Listed below are 11 crystals of four elements together with their density of states near the Fermi level and maximum zone-centre phonon frequency without LO shift. Each value comes from a calculation with PBEsol in the unnamed code.

```
crystal,structure,DOS within 0.2 eV of the Fermi level (states/eV per atom),"max. phonon at Γ, no LO shift (cm⁻¹)"
HgSn2Te2Se,I4/mmm,0.3,141.6
CuAuPd2Sn2,P-3m1,0.3,177.2
TiNiRuW,F-43m,1.1,219.7
Ti2Pd3WGe3,Amm2,0.7,277.4
GaIn4Bi2P3,Imm2,0.1,298.4
Ga3InBSb5,R3m,0.1,524.5
InNi2BiO6,R3,0.5,527.8
HfTi3CN3,Pm-3m,0.3,618.5
ZrTiMo2N4,P4mm,0.6,625.5
HfNbMoC,P-6m2,0.8,640.8
TiTaVC2,R3m,0.4,683.6
```

The 3 crystals that contain indium have a mean density of states near the Fermi level of 0.2 states/eV per atom. For the others, the mean is 0.6 states/eV per atom. The density of states near the Fermi level does not follow the maximum zone-centre phonon frequency without LO shift in any clear way across this set.